## Density and formation energy of crystals of space group Fm-3m

Below are 9 crystals of space group Fm-3m. The density and formation energy shown for them are SevenNet-0 results from SevenNet. The mean atomic mass is the exception among the columns. It follows from the formula alone.

```
crystal    density (g/cm³)  formation energy (eV/atom)  mean atomic mass (u)
Ba2YNbO6             5.838                      -3.086                    55
Rb2ScInF6            3.637                      -3.039                    44
KSbF6                2.405                      -2.544                    34
Cs2GaAgF6            5.146                      -2.427                    56
Cs2TeBrF6            3.795                      -2.136                    59
HfTaIr6             20.468                      -0.749                   189
HfNbIr6             19.290                      -0.697                   178
HfVIr6              19.222                      -0.587                   173
W3Mo                16.642                      -0.025                   162
```

The formation energy and the mean atomic mass tend to move together. A higher formation energy usually comes with a higher mean atomic mass. There can be exceptions. Not every pair follows this. For W3Mo, the formation energy is -0.025 eV/atom, above the -0.749 eV/atom of HfTaIr6. But the mean atomic mass of W3Mo is 162 u, which is lower than the 189 u of HfTaIr6. Here is another exception. KSbF6 has the higher formation energy, -2.544 eV/atom against -3.086 eV/atom for Ba2YNbO6. Still, its mean atomic mass is lower: 34 u against 55 u. In the table, W3Mo has the highest formation energy. That value is -0.025 eV/atom. At the other end sits Ba2YNbO6, with -3.086 eV/atom. Look at HfVIr6 -0.587 eV/atom, HfNbIr6 -0.697 eV/atom, HfTaIr6 -0.749 eV/atom. Only one element changes, going down a group. The formation energy drops at every step. Group the crystals. The 3 that contain hafnium have a mean formation energy of -0.678 eV/atom. The remaining ones have a mean of -2.210 eV/atom.